Here is a table of 8 point defects in crystals that contain indium with their distance to the site's neighbours, maximum gap near the Fermi level and change in volume per atom, all calculated with r2SCAN in the unnamed plane-wave code.

```
crystal      crystal structure                      defect  mean distance to neighbours (Å)  max. gap near the Fermi level (eV)  change in volume (%)
GaIn3O6                     R3  Si-doped, cell of 40 atoms                            1.857                                1.88                 -1.42
Al2In2SbAs3               Pmm2  Se-doped, cell of 32 atoms                            2.672                                0.60                  1.04
AlIn6As7                    Cm  Cd-doped, cell of 28 atoms                            2.632                                0.36                 -0.13
AlGa4InP6                   R3  Cd-doped, cell of 24 atoms                            2.519                                1.47                  1.66
Ga3In4AsP6                  Cm  Ge-doped, cell of 28 atoms                            2.521                                1.08                  0.86
InSb               zinc blende  Sc-doped, cell of 32 atoms                            2.841                                0.39                  0.00
AlIn4Sb5                    Cm  Pb-doped, cell of 30 atoms                            2.965                                0.27                  1.76
InP                zinc blende  Te-doped, cell of 32 atoms                            2.744                                0.78                  1.82
```

The distance to the site's neighbours is largest for Pb-doped AlIn4Sb5, with 2.965 Å, and smallest for Si-doped GaIn3O6, with 1.857 Å. Crystals with a larger distance to the site's neighbours tend to have a smaller maximum gap near the Fermi level, though this is a tendency rather than a strict rule. Te-doped InP goes against this. Its distance to the site's neighbours is larger than that of Cd-doped AlIn6As7 (2.744 Å against 2.632 Å), yet its maximum gap near the Fermi level is larger (0.78 eV against 0.36 eV).